**Computed formation energy and shear modulus across crystals that contain antimony**

Below you'll find formation energy and shear modulus of 17 crystals that contain antimony, as calculated with MACE-MPA-0+D3(BJ) in MACE. Mean atomic mass in the table comes from the formula, not from the calculations.

```
crystal         structure  formation energy (eV/atom)  shear modulus (GPa)  mean atomic mass (u)
Bi4Sb2Te9            C2/m                      -0.216                 18.1                 148.5
Bi3SbS6              R-3m                      -0.452                 16.6                  94.1
AlGa5Sb2As4            P1                      -0.245                 30.3                  76.6
AlGaIn3Sb5            R3m                      -0.049                 19.5                 105.0
TaNb3Sb4               Cm                      -0.128                 73.6                 118.3
K2BiSbO4               C2                      -1.680                 19.5                  59.1
AlGaIn2Sb3As         Pmm2                      -0.106                 21.4                  95.8
Sb4Te3Se3             P-1                      -0.205                 14.2                 110.7
Bi3SbTe5Se             Cm                      -0.244                 16.4                 146.6
Ba2InSbO6          P4/mmm                      -2.335                 76.7                  60.7
Al4Sb3As            P-43m                      -0.149                 27.3                  68.5
K2Hg2SbP            P-6m2                      -0.272                 15.8                 105.4
ScBiSb2Te6             Pm                      -0.424                 18.4                 126.3
AlGa5Sb6             C222                      -0.109                 25.8                  92.2
AlGa3In2Sb2As4         Cm                      -0.204                 26.3                  84.1
Li2NbSbO6             R-3                      -2.290                 93.6                  32.5
Bi3Sb3Te6SeS2          Cm                      -0.277                 18.3                 126.7
```

In general, a higher mean atomic mass goes with a lower shear modulus in this table. Compare TaNb3Sb4 with K2BiSbO4: TaNb3Sb4 has the higher mean atomic mass, 118.3 u against 59.1 u, while its shear modulus of 73.6 GPa is higher than the 19.5 GPa of K2BiSbO4. The same thing happens with Bi4Sb2Te9 and Sb4Te3Se3. Although Bi4Sb2Te9 has a higher mean atomic mass (148.5 u vs. 110.7 u), its shear modulus is higher, with 18.1 GPa for Bi4Sb2Te9 against 14.2 GPa for Sb4Te3Se3. For Sb4Te3Se3 the shear modulus is 14.2 GPa, the lowest in the set, whereas Li2NbSbO6 reaches 93.6 GPa, the highest. The 3 crystals that contain oxygen have a mean shear modulus of 63.3 GPa, the others one of 24.4 GPa. Some of the crystals listed exist only on paper, and calculations of this kind do not settle whether all of them can be made.